**Films that contain iridium: calculated density of states near the Fermi level and surface energy**

Using the unnamed code with r2SCAN, I calculated the density of states near the Fermi level and surface energy of 7 films that contain iridium, as listed below.

| crystal | crystal structure | film | DOS within 0.2 eV of the Fermi level (states/eV per atom) | surface energy (J/m²) |
|---|---|---|---|---|
| VIr3(111) | Cu3Au type | 4.4 Å | 1.187 | 2.6 |
| IrO2(001) | Pa-3 | 12.2 Å | 0.747 | 2.1 |
| Cu5Ir(100) | C2/m | 6.3 Å | 0.597 | 1.7 |
| Al4CoIr2(0001) | R-3m | 19.9 Å | 0.502 | 1.6 |
| TiIrO4(100) | Cmmm | 9.6 Å | 0.529 | 1.6 |
| BaIrGe(100) | P4/nmm | 10.5 Å | 0.569 | 0.8 |
| Ba2IrO4(001) | I4/mmm | 19.6 Å | 0.498 | 0.5 |

In terms of surface energy, VIr3(111) was at the top with 2.6 J/m² and Ba2IrO4(001) at the bottom with 0.5 J/m². There was a general tendency for a higher surface energy to go with a higher density of states near the Fermi level. Al4CoIr2(0001) and BaIrGe(100) did not fit this. The surface energy of Al4CoIr2(0001) was higher (1.6 J/m² against 0.8 J/m²), but its density of states near the Fermi level was lower, 0.502 states/eV per atom against 0.569 states/eV per atom.